Using SIESTA 5.4.2 with revPBE, the minimum direct gap, mean nearest-neighbour distance and effective electron mass were calculated for 9 crystals of space group R-3m, and the table below gives the values. The mean atomic mass follows from the chemical formula alone and is not a result of the calculations.

| crystal | minimum direct gap (eV) | mean nearest-neighbour distance (Å) | electron mass (mₑ) | mean atomic mass (u) |
|---|---|---|---|---|
| Al4C3 | 2.0 | 1.9835 | 0.344 | 20.57 |
| YGaN2 | 1.6 | 2.2965 | 0.169 | 46.66 |
| ScInN2 | 2.1 | 2.3027 | 0.206 | 46.95 |
| CsNaF2 | 5.6 | 2.6749 | 0.459 | 48.47 |
| CsKF2 | 5.8 | 2.8668 | 0.472 | 52.50 |
| CsCuF2 | 0.6 | 2.5536 | 0.506 | 58.61 |
| CsAgF2 | 2.3 | 2.7069 | 0.489 | 69.69 |
| CsAuF2 | 0.7 | 2.7101 | 0.530 | 91.97 |
| CdPbSe2 | 0.8 | 2.9795 | 0.201 | 119.39 |

Where the mean nearest-neighbour distance is larger, the mean atomic mass is mostly higher too. CsKF2 and CsAgF2 run against this tendency: the mean nearest-neighbour distance of CsKF2 is larger (2.8668 Å against 2.7069 Å), yet its mean atomic mass is lower (52.50 u against 69.69 u). The mean nearest-neighbour distance spans from 1.9835 Å for Al4C3 up to 2.9795 Å for CdPbSe2. Replacing one element by the next one down its group, as in CsCuF2 2.5536 Å, CsAgF2 2.7069 Å, CsAuF2 2.7101 Å, raises the mean nearest-neighbour distance at each step.